For 14 crystals of space group Cc that contain oxygen we compute the volume per atom and band gap with r2SCAN in the unnamed plane-wave code. The table gives the values.

| crystal | volume per atom (Å³) | band gap (eV) |
|---|---|---|
| W2CO | 10.589 | 0.00 |
| TiGeP2O | 20.528 | 0.91 |
| GaCuSiO4 | 11.256 | 0.94 |
| BaSrIn2O5 | 16.302 | 1.49 |
| AgHgAsO3 | 15.100 | 1.89 |
| SiSnN2O | 14.880 | 2.83 |
| TiSiN2O | 14.047 | 2.84 |
| TiGeN2O | 15.369 | 2.97 |
| ZrSiN2O | 15.372 | 3.81 |
| AlGaO3 | 13.757 | 4.05 |
| HfSiN2O | 15.112 | 4.16 |
| Sc4Ga2Ge3O15 | 12.132 | 4.36 |
| NaH3SeO5 | 11.524 | 4.58 |
| NaH3SO5 | 10.647 | 6.25 |

The volume per atom does not follow the band gap in any clear way across these crystals.